This report covers 6 crystals that contain gallium. Their effective hole mass and band gap were obtained from PBEsol calculations carried out in Quantum ESPRESSO 7.5 and are given in the following table. It should be stated that the mean atomic mass follows from the formula alone and is not a calculated quantity.

```
crystal,structure,hole mass (mₑ),mean atomic mass (u),band gap (eV)
Ga2BiN3,Cm,1.41,65.1,0.6
Al4GaIn5P10,Pm,0.24,53.1,1.2
Al3Ga4P7,R3m,0.28,41.2,1.4
Al4GaInP6,C222,0.29,39.9,1.5
GaInBN3,P3m1,0.41,39.6,0.8
Ga3AlN4,Amm2,0.44,36.5,2.2
```

The table shows a tendency for the band gap to decrease as the mean atomic mass increases, though not without exceptions. This does not hold for Al3Ga4P7 and GaInBN3. The mean atomic mass is 41.2 u for Al3Ga4P7 and 39.6 u for GaInBN3, while the band gap is 1.4 eV and 0.8 eV, so the band gap of Al3Ga4P7 is larger. Among all entries, the band gap is largest for Ga3AlN4, with 2.2 eV, and smallest for Ga2BiN3, with 0.6 eV.

It is generally the case that PBEsol gives band gaps smaller than those measured.